Calculated lattice parameter a and density of crystals of space group P6/mmm that contain platinum

Here we collect 11 crystals of space group P6/mmm that contain platinum together with their lattice parameter a and density. Every value was calculated with PBEsol, using the unnamed code.

```
crystal    a (Å)  density (g/cm³)
ThPt5     5.3454            18.49
LaPt5     5.3792            16.87
YPt5      5.2773            16.62
CaPt5     5.3108            15.76
LiPt5     5.2287            15.76
YPt6B2    5.5164            14.70
SrPt6B2   5.5947            14.35
CaPt6B2   5.5296            14.15
LaPd3Pt2  5.3596            12.97
PtSn      5.6493            12.62
SrGa2Pt3  5.6142            12.45
```

Of all the crystals in the table, PtSn has the largest lattice parameter a, 5.6493 Å, and LiPt5 the smallest, 5.2287 Å. The density and the lattice parameter a tend to move in opposite directions: crystals with a higher density usually have a smaller lattice parameter a. One exception: ThPt5 has a higher density than LiPt5 (18.49 g/cm³ against 15.76 g/cm³), while its lattice parameter a is larger (5.3454 Å against 5.2287 Å). If we take the 3 crystals that contain boron, their lattice parameter a averages 5.5469 Å. For the rest of the table the average is 5.3956 Å.